Crystals of space group Imma that contain copper: calculated mean nearest-neighbour distance, lattice parameter b and density of states near the Fermi level

The table below lists the mean nearest-neighbour distance, lattice parameter b and density of states near the Fermi level of 7 crystals of space group Imma that contain copper, as calculated with r2SCAN in the unnamed code. The mean atomic mass listed in the table is obtained from the formula and not from the calculations.

```
crystal  mean nearest-neighbour distance (Å)  mean atomic mass (u)  b (Å)  DOS within 0.2 eV of the Fermi level (states/eV per atom)
TaCoCu                                  2.51                   101  4.855                                                       1.15
AlCuW                                   2.53                    91  4.955                                                       0.29
YCu2                                    2.63                    72  6.848                                                       0.62
NbCoCu                                  2.53                    72  4.797                                                       0.93
AlCuMo                                  2.53                    62  4.990                                                       0.41
TiCoCu                                  2.48                    57  4.820                                                       0.87
TiAlCu                                  2.61                    46  5.079                                                       0.48
```

At 6.848 Å, the lattice parameter b of YCu2 is the largest in this set. That of NbCoCu, at 4.797 Å, is the smallest. In general, crystals with a larger mean nearest-neighbour distance also have a larger lattice parameter b, although the relation is not strict. The tendency is not followed by NbCoCu and TaCoCu. Here NbCoCu has the larger mean nearest-neighbour distance, 2.53 Å compared with 2.51 Å, while its lattice parameter b of 4.797 Å is smaller than the value of 4.855 Å for TaCoCu. A mean lattice parameter b of 4.824 Å is obtained for the 3 crystals that contain cobalt, against 5.468 Å for all others.